The table lists band gap, electron affinity and ionisation energy for 16 films that contain aluminium. We compute every value with HSE06@PBE, running GPAW. We take the crystal structures as relaxed beforehand with PBEsol, and compute everything here on top of them.

| crystal | crystal structure | film | band gap (eV) | electron affinity (eV) | ionisation energy (eV) |
|---|---|---|---|---|---|
| AlGa5P6(010) | Cm | 5.8 Å | 1.0 | 4.9 | 5.9 |
| Al2InAs2P(010) | Cm | 6.1 Å | 1.0 | 4.7 | 5.7 |
| AlInAsP(11-20) | P3m1 | 6.1 Å | 1.5 | 4.3 | 5.7 |
| AlIn2N3(010) | Imm2 | 5.1 Å | 1.2 | 4.2 | 5.5 |
| Al2AsP(11-20) | R3m | 17.8 Å | 1.7 | 4.2 | 5.9 |
| Al3AsP2(010) | Imm2 | 11.7 Å | 1.7 | 4.2 | 5.9 |
| AlGa2As3(010) | Imm2 | 18.1 Å | 1.5 | 4.0 | 5.4 |
| GaAlP2(11-20) | P3m1 | 11.5 Å | 2.2 | 3.8 | 6.0 |
| AlIn3P4(11-20) | P3m1 | 8.1 Å | 2.4 | 3.4 | 5.9 |
| TaAlO4(001) | P2/c | 4.9 Å | 4.6 | 3.4 | 8.0 |
| Ga3AlN4(11-20) | P3m1 | 7.9 Å | 3.2 | 3.4 | 6.6 |
| AlGaInP3(010) | Cm | 3.9 Å | 2.7 | 3.4 | 6.1 |
| AlGa2AsP2(100) | I-4m2 | 3.9 Å | 2.5 | 3.4 | 5.9 |
| AlIn2P3(11-20) | P3m1 | 4.1 Å | 2.6 | 3.4 | 6.0 |
| AlHO2(001) | Pa-3 | 9.5 Å | 6.0 | 2.3 | 8.3 |
| Na3AlGeSe(010) | Ima2 | 13.8 Å | 1.0 | 1.9 | 2.9 |

Ionisation energy and band gap tend to move together here: a higher ionisation energy usually comes with a larger band gap. One exception shows up with AlGa5P6(010) and AlInAsP(11-20): AlGa5P6(010) has the higher ionisation energy (5.9 eV against 5.7 eV), and still its band gap is smaller, 1.0 eV against 1.5 eV. AlHO2(001) has the highest ionisation energy in the table, 8.3 eV, and Na3AlGeSe(010) has the lowest, 2.9 eV.